# The formation energy and volume per atom of crystals that contain indium

Using MACE at the MACE-MPA-0 level, we obtain the formation energy and volume per atom for 9 crystals that contain indium. The table below summarizes them. The column of mean atomic masses follows from the formulas and owes nothing to the calculations.

| crystal | structure | formation energy (eV/atom) | mean atomic mass (u) | volume per atom (Å³) |
|---|---|---|---|---|
| TmLuIn2 | Heusler | -0.4173 | 143.38 | 25.724 |
| In2Ir | Fddd | -0.1732 | 140.62 | 20.506 |
| InAu2N | P4/mmm | 0.6792 | 130.69 | 22.820 |
| AgInTe2 | I-42d | -0.3227 | 119.47 | 35.090 |
| InSn | Imma | 0.0201 | 116.76 | 27.364 |
| Ga4InAuSe8 | F-43m | -0.4071 | 87.32 | 23.948 |
| Sc2In2As3N | I4/mmm | -0.5079 | 69.79 | 19.979 |
| Ga3InO6 | R32 | -1.9007 | 42.00 | 10.752 |
| Sc5InN6 | C2/m | -1.5861 | 35.30 | 11.691 |

- The formation energy and the mean atomic mass largely move together: where the formation energy is higher, the mean atomic mass is usually higher too.
- Compare InSn with TmLuIn2. The formation energy of InSn is higher (0.0201 eV/atom against -0.4173 eV/atom), while its mean atomic mass is lower (116.76 u against 143.38 u).
- Among these crystals, InAu2N has the highest formation energy, 0.6792 eV/atom, and Ga3InO6 the lowest, -1.9007 eV/atom.